# Effective hole mass, effective electron mass, density and formation energy of crystals of three elements

The table below lists the effective hole mass, effective electron mass, density and formation energy of 8 crystals of three elements, all calculated with PBEsol in GPAW 26.7.0.

```json
[
  {"crystal": "ZrHf3O8 (P2/m)", "hole mass (mₑ)": 2.0, "electron mass (mₑ)": 0.8, "density (g/cm³)": 8.31, "formation energy (eV/atom)": -3.50},
  {"crystal": "MgSc2O4 (spinel)", "hole mass (mₑ)": 1.1, "electron mass (mₑ)": 0.9, "density (g/cm³)": 3.56, "formation energy (eV/atom)": -3.35},
  {"crystal": "TaSbO5 (Amm2)", "hole mass (mₑ)": 2.0, "electron mass (mₑ)": 0.5, "density (g/cm³)": 6.61, "formation energy (eV/atom)": -2.06},
  {"crystal": "BaNa2S2 (P-3m1)", "hole mass (mₑ)": 0.9, "electron mass (mₑ)": 0.3, "density (g/cm³)": 3.10, "formation energy (eV/atom)": -1.50},
  {"crystal": "HfNiSi (half-Heusler)", "hole mass (mₑ)": 0.7, "electron mass (mₑ)": 0.6, "density (g/cm³)": 9.34, "formation energy (eV/atom)": -0.85},
  {"crystal": "NbCu3S4 (P-43m)", "hole mass (mₑ)": 0.8, "electron mass (mₑ)": 1.2, "density (g/cm³)": 4.26, "formation energy (eV/atom)": -0.63},
  {"crystal": "MgCdTe2 (P3m1)", "hole mass (mₑ)": 0.3, "electron mass (mₑ)": 0.1, "density (g/cm³)": 4.84, "formation energy (eV/atom)": -0.60},
  {"crystal": "MgZnTe2 (P6_3mc)", "hole mass (mₑ)": 0.3, "electron mass (mₑ)": 0.1, "density (g/cm³)": 4.69, "formation energy (eV/atom)": -0.59}
]
```

The density ranges from 3.10 g/cm³ for BaNa2S2 up to 9.34 g/cm³ for HfNiSi. If we sort the crystals by formation energy, their density follows no clear pattern. The mean density is 4.36 g/cm³ for the 3 crystals that contain magnesium and 6.32 g/cm³ for all the others.